### Gap between filled and empty levels and substitution energy of point defects in crystals that contain oxygen

The table lists the gap between filled and empty levels and substitution energy of 14 point defects in crystals that contain oxygen, calculated with r2SCAN in GPAW.

```
crystal  crystal structure                      defect  gap between filled and empty levels (eV)  substitution energy (eV)
WMoO6               P4/nmm  Nb-doped, cell of 32 atoms                                       0.0                      −0.9
CdSb2O6              P-31m  Mo-doped, cell of 27 atoms                                       0.3                      −0.8
AlAgO2            P6_3/mmc  Cu-doped, cell of 32 atoms                                       1.6                      −0.2
LuVO4               I4_1/a  Sc-doped, cell of 24 atoms                                       2.9                       0.7
MgZn2O3                 R3  In-doped, cell of 24 atoms                                       0.0                       1.4
ScIn3O6                 R3  Ti-doped, cell of 40 atoms                                       0.0                       2.1
YClO                P4/nmm   F-doped, cell of 24 atoms                                       0.0                       2.2
Zr3TiO8              I-42m   Y-doped, cell of 24 atoms                                       0.0                       2.4
In2O3                 R-3c  Pb-doped, cell of 30 atoms                                       0.0                       2.5
ZrGe3O8               Immm  Bi-doped, cell of 24 atoms                                       0.0                       3.7
SrSiO3    cubic perovskite  Na-doped, cell of 40 atoms                                       0.0                       4.4
Mg3CdO4              P-4m2  Cu-doped, cell of 32 atoms                                       0.8                       4.9
BaWO4               I4_1/a   N-doped, cell of 24 atoms                                       1.1                       5.2
MgZnO2                  Pm  Sb-doped, cell of 24 atoms                                       0.0                       6.2
```

Sorting the table by substitution energy leaves the gap between filled and empty levels without a clear pattern. The defects are neutral, and their energies are for atoms exchanged with the pure elements.